Here we have 10 crystals that contain tin, and the table gives their elastic constant C13, elastic constant C44 and transverse speed of sound as we calculate them with MACE-MPA-0 in MACE 0.3.16.

```
crystal             C13 (GPa)  C44 (GPa)  transverse speed of sound (km/s)
Co3Cu3Sn2 (R-3m)        93.09      33.15                             1.887
SnPbB2O6 (R-3)          79.77      39.51                             2.813
HfAl2SnO6 (R3)          77.79      48.74                             3.119
CoRuSn4 (P4/mmm)        74.53      29.27                             1.869
NbGe2Sn (P-4m2)         54.82       4.68                             0.883
BaAu2SnO4 (P-3m1)       49.19      11.88                             1.489
SrAu2SnO4 (P-3m1)       48.49      12.83                             1.518
BeCdSn2As4 (I-42m)      48.23      30.86                             2.037
CaSnSe2 (R-3m)          37.15      34.40                             2.315
TiSn3S8 (R-3m)          25.71      22.89                             2.583
```

If we scan the transverse speed of sound column, HfAl2SnO6 comes out on top and NbGe2Sn ends up at the bottom. Elastic constant C44 and transverse speed of sound tend to move together here: a higher elastic constant C44 usually comes with a higher transverse speed of sound. Take Co3Cu3Sn2 and TiSn3S8. The elastic constant C44 of Co3Cu3Sn2 is higher, 33.15 GPa against 22.89 GPa, but its transverse speed of sound, 1.887 km/s, is lower than that of TiSn3S8, 2.583 km/s.